This update covers 7 point defects in crystals that contain selenium, with the density of states near the Fermi level, distance to the site's neighbours and change in volume per atom of each calculated with r2SCAN+D3(BJ) in VASP.

\begin{tabular}{lrrrrr}
\hline
crystal & crystal structure & defect & DOS within 0.4 eV of the Fermi level (states/eV per atom) & mean distance to neighbours (Å) & change in volume (\%) \\
\hline
PtSe2 & CdI2 type & Cd-doped, cell of 27 atoms & 0.2 & 2.7267 & -1.2 \\
TiMoSe2S2 & P3m1 & 25\% As & 0.5 & 2.5126 & 0.8 \\
NbSe2 & P-6m2 & As-doped, cell of 36 atoms & 0.7 & 2.5638 & -0.3 \\
ZrSe3 & P2\_1/m & 25\% La & 0.3 & 3.0222 & 6.6 \\
ZrHfTeSe3 & P3m1 & S-doped, cell of 24 atoms & 0.1 & 2.5352 & -1.3 \\
HfTi4Se5S5 & P3m1 & 6.67\% As & 0.2 & 2.5193 & -0.6 \\
ZrHf3Te4Se4 & P3m1 & P-doped, cell of 36 atoms & 0.2 & 2.5223 & -0.9 \\
\hline
\end{tabular}

As a rough rule here, the higher the density of states near the Fermi level, the larger the change in volume per atom. As-doped NbSe2 and ZrSe3 with 25% La go against this. The density of states near the Fermi level of As-doped NbSe2 is higher (0.7 states/eV per atom versus 0.3 states/eV per atom), but its change in volume per atom, -0.3 %, is smaller than the 6.6 % of ZrSe3 with 25% La. At the top end of the density of states near the Fermi level column is As-doped NbSe2 (0.7 states/eV per atom), and at the bottom end is S-doped ZrHfTeSe3 (0.1 states/eV per atom).